**Table of Fermi velocity and density of states near the Fermi level, crystals of space group R-3m**

The table lists 7 crystals of space group R-3m with their Fermi velocity and density of states near the Fermi level, calculated with LDA in SIESTA 5.4.2. Relaxation of the structures had been done with PBE+D3(BJ) in advance. The mean atomic mass is not a calculated result. It follows from the formula.

```
crystal  mean Fermi velocity (×10⁵ m/s)  DOS within 0.2 eV of the Fermi level (states/eV per atom)  mean atomic mass (u)
BiTe                             12.063                                                        0.6                   168
Ca2N                              4.703                                                        0.3                    31
Ca2O                              2.452                                                        0.5                    32
VAuO2                             2.865                                                        0.5                    70
TaTe2                             4.969                                                        0.6                   145
TaS2                              5.335                                                        0.5                    82
Ca2P                              3.051                                                        0.6                    37
```

- The Fermi velocity of BiTe, 12.063 ×10⁵ m/s, is the highest Fermi velocity in the table. At the other end stands Ca2O with 2.452 ×10⁵ m/s.
- The mean atomic mass and the Fermi velocity tend to increase together.
- An exception is VAuO2: its mean atomic mass is higher than that of Ca2N (70 u against 31 u), yet its Fermi velocity is lower (2.865 ×10⁵ m/s against 4.703 ×10⁵ m/s).